For 9 crystals of space group P31m, the longitudinal speed of sound and volume per atom given here come from MACE-MPA-0 calculations run in MACE. The mean atomic mass needs no calculation of the crystal and is derived from the formula alone.

| crystal | longitudinal speed of sound (km/s) | mean atomic mass (u) | volume per atom (Å³) |
|---|---|---|---|
| Li3AlGa2O6 | 6.40 | 23.60 | 10.9 |
| Ti5SiC6 | 8.46 | 28.29 | 11.8 |
| TiW3Si2C6 | 4.97 | 60.64 | 11.9 |
| TiOsAs | 5.25 | 104.34 | 15.3 |
| In6P5N | 4.71 | 71.48 | 24.3 |
| Si5Ge4Sn3 | 4.98 | 65.59 | 24.9 |
| In6As5N | 4.02 | 89.79 | 26.7 |
| Mg3Cd3Se5S | 3.95 | 69.76 | 28.1 |
| In6Sb5N | 3.58 | 109.31 | 31.4 |

The longitudinal speed of sound ranges from 3.58 km/s for In6Sb5N to 8.46 km/s for Ti5SiC6. As a rule, though not strictly, the longitudinal speed of sound falls as the volume per atom rises in this table. Compare Ti5SiC6 with Li3AlGa2O6: the volume per atom is 11.8 Å³ against 10.9 Å³, while the longitudinal speed of sound is 8.46 km/s against 6.40 km/s, so the longitudinal speed of sound of Ti5SiC6 is higher despite its larger volume per atom. Averaged over the 3 crystals that contain titanium, the longitudinal speed of sound is 6.23 km/s, compared with 4.61 km/s for the rest. The series In6P5N 4.71 km/s, In6As5N 4.02 km/s, In6Sb5N 3.58 km/s replaces one element by the next in its group, and the longitudinal speed of sound decreases each time. Not every crystal listed here has necessarily been made. Some are known only from calculations, which cannot show whether synthesis is possible.